This entry gives maximum zone-centre phonon frequency without LO shift, mean nearest-neighbour distance and density for 14 crystals of two elements. The values come from MACE-MPA-0 calculations in MACE.

```
crystal              max. phonon at Γ, no LO shift (cm⁻¹)  mean nearest-neighbour distance (Å)  density (g/cm³)
LiC (Immm)                                         1764.3                               1.7094            1.347
LiGd (CsCl type)                                    291.8                               3.2382            5.215
Co2Mo (cubic Laves)                                 289.8                               2.4713            9.837
Cu2Ru3 (P-3m1)                                      258.9                               2.4394            9.933
ScRh5 (P6/mmm)                                      256.8                               2.6562            9.308
Pd2Pt3 (R-3m)                                       188.8                               2.7912           17.084
TiW (Cmme)                                          171.0                               2.7264           11.700
Na3Sb (Fm-3m)                                       162.2                               3.2429            3.016
AgRu (WC type)                                      161.4                               2.7440           11.046
Au2Pb (cubic Laves)                                 149.4                               3.0440           14.798
Ta3Ni (Cu3Au type)                                  121.8                               2.8206           15.738
Ba3Ni (Cmmm)                                        115.4                               3.1055            3.901
ZnIn5 (R32)                                         109.6                               3.2629            6.944
AgPb3 (Cu3Au type)                                   67.0                               3.4214           10.693
```

A higher maximum zone-centre phonon frequency without LO shift mostly goes with a smaller mean nearest-neighbour distance in this table. LiGd goes against this: its maximum zone-centre phonon frequency without LO shift is higher than that of TiW (291.8 cm⁻¹ against 171.0 cm⁻¹), yet its mean nearest-neighbour distance is larger (3.2382 Å against 2.7264 Å). For mean nearest-neighbour distance, the top value is 3.4214 Å, for AgPb3. The bottom value is 1.7094 Å, for LiC. For LiGd and Co2Mo, the maximum zone-centre phonon frequency without LO shift is close (291.8 cm⁻¹, 289.8 cm⁻¹). The mean nearest-neighbour distance is 3.2382 Å for LiGd and 2.4713 Å for Co2Mo.